## Band gap and ionisation energy of films that contain gallium

Using VASP 6.6.1 and r2SCAN, the band gap and ionisation energy were calculated for 10 films that contain gallium, as listed in the table below. The structures used here come from an earlier relaxation with PBEsol.

\begin{tabular}{lrrrr}
\hline
crystal & crystal structure & film & band gap (eV) & ionisation energy (eV) \\
\hline
Sc3Ga2N5(100) & C2/m & 18.0 Å & 1.16 & 4.4 \\
Al2GaInSb4(010) & Cm & 8.8 Å & 0.90 & 4.9 \\
GaInSb2(11-20) & P3m1 & 8.9 Å & 1.14 & 5.0 \\
AlGaInBiSb4(100) & I-4 & 6.4 Å & 0.83 & 5.0 \\
GaAs(110) & zinc blende & 10.1 Å & 1.01 & 5.2 \\
LiGaS2(110) & Pna2\_1 & 10.1 Å & 2.26 & 5.5 \\
Ga2In3As2P3(11-20) & R3m & 4.1 Å & 1.97 & 5.6 \\
LiGaO2(001) & I4\_1/amd & 6.4 Å & 1.90 & 5.9 \\
AlGa4P5(100) & I-4m2 & 3.9 Å & 2.20 & 5.9 \\
Li2AlGaO4(010) & C2/m & 7.1 Å & 3.20 & 6.1 \\
\hline
\end{tabular}

The band gap ranges from 0.83 eV for AlGaInBiSb4(100) up to 3.20 eV for Li2AlGaO4(010). The band gap mostly rises along with the ionisation energy. It does not hold for AlGaInBiSb4(100) and Sc3Ga2N5(100). Here the crystal with the higher ionisation energy, AlGaInBiSb4(100) (5.0 eV against 4.4 eV), is also the one whose band gap is smaller (0.83 eV against 1.16 eV). The same break in the trend shows up for LiGaO2(001) and LiGaS2(110). Although LiGaO2(001) has the higher ionisation energy of the two (5.9 eV versus 5.5 eV), its band gap (1.90 eV) is smaller than that of LiGaS2(110) (2.26 eV). Splitting the table helps here: 3 crystals contain lithium, with a mean band gap of 2.45 eV, against 1.32 eV for the others.